**Calculated mean nearest-neighbour distance and density of crystals that contain sodium**

The following table gives mean nearest-neighbour distance and density for 11 crystals that contain sodium. Each value is a calculated one. The method is PET-MAD-S 1.6+D3(BJ), and the program is UPET.

```
crystal             mean nearest-neighbour distance (Å)  density (g/cm³)
NaLi3H8N4 (C2)                                     1.30              1.3
NaLi3Cl4 (Pm-3m)                                   2.61              2.2
K2NaAsCl6 (Fm-3m)                                  2.72              2.4
Na5BrCl4 (R-3m)                                    2.80              2.5
NaNbO3 (R3m)                                       2.02              4.4
Ba3Na3BiP2 (P-6)                                   3.17              4.5
NaLiNb2O6 (R3)                                     1.95              4.6
NaZnAs (P4/nmm)                                    2.70              4.7
NaSnN (P6_3mc)                                     2.28              5.1
NaBiS2 (Pmmn)                                      2.77              5.3
BaNaZrBiO6 (F-43m)                                 2.25              6.4
```

In this set, the density does not follow the mean nearest-neighbour distance in any clear way. We can split the table in two. The 3 crystals that contain chlorine average 2.4 g/cm³ in density. The others average 4.5 g/cm³. K2NaAsCl6 and NaZnAs match closely in mean nearest-neighbour distance (2.72 Å, 2.70 Å). Yet the density of K2NaAsCl6 is 2.4 g/cm³, while that of NaZnAs is 4.7 g/cm³. The density ranges from 1.3 g/cm³ for NaLi3H8N4 to 6.4 g/cm³ for BaNaZrBiO6.